**Table of elastic constant C13 and elastic constant C44 for crystals that contain aluminium**

This table collects calculated elastic constant C13 and elastic constant C44 for 14 crystals that contain aluminium, obtained with EAM in LAMMPS 22 Jul 2025.

```
crystal     structure  C13 (GPa)  C44 (GPa)
AlCu8          I4/mmm     128.63         83
AlCuPt2         I-4m2     184.74         83
AlNi             R-3m      87.97         58
Al4CoNi2Pt     I4/mmm     116.52         58
Al6CuPt        P4/mmm      75.32         54
Al6CuAg        P4/mmm      86.94         43
Al5Ni            R-3c      69.16         41
Al5Ag3         P4/mmm      86.95         35
Ta2Al5Ag       P4/mmm      91.41         34
AlCo2Cu          P3m1      50.55         34
Al3NiAg           R3m      68.85         31
Al4Cu            R-3m      60.34         30
Al5Ag2           R-3m      64.75         26
AlNiCu2          P3m1      41.79         25
```

Where the elastic constant C13 is higher, the elastic constant C44 is usually higher too. The tendency does not hold for Ta2Al5Ag and Al6CuPt. With 91.41 GPa against 75.32 GPa, Ta2Al5Ag leads in elastic constant C13, while its elastic constant C44 of 34 GPa is lower than the 54 GPa of Al6CuPt. Likewise, Al5Ag2 has a higher elastic constant C13 than AlCo2Cu, with 64.75 GPa against 50.55 GPa, and yet the elastic constant C44 of Al5Ag2, at 26 GPa, is lower than the value of 34 GPa for AlCo2Cu.